The data cover 9 crystals of space group C2/m. For each one the table gives the mean nearest-neighbour distance and formation energy. We calculated them with PBEsol, using GPAW 26.7.0.

| crystal | mean nearest-neighbour distance (Å) | formation energy (eV/atom) |
|---|---|---|
| HfTa3C2 | 2.192 | −0.635 |
| NaGa8Pd | 2.603 | −0.156 |
| Sr2MgB2S6 | 2.094 | −1.236 |
| Na6LiAgS4 | 2.548 | −0.970 |
| Ta4Co7Cu | 2.472 | −0.204 |
| HfTaSi4 | 2.530 | −0.497 |
| Ba2LaAg5S6 | 2.608 | −1.095 |
| MnCoNi2 | 2.440 | 0.056 |
| Pb2SeS | 2.977 | −0.539 |

The formation energy is highest for MnCoNi2 and lowest for Sr2MgB2S6. The values are 0.056 eV/atom and −1.236 eV/atom. Knowing the mean nearest-neighbour distance of a crystal here does not help predict its formation energy.

For the 4 crystals that contain sulfur, the formation energy averages −0.960 eV/atom. For the remaining crystals it averages −0.287 eV/atom. NaGa8Pd and Ba2LaAg5S6 are close in mean nearest-neighbour distance, with 2.603 Å and 2.608 Å. Still, their values of formation energy are far apart, −0.156 eV/atom and −1.095 eV/atom.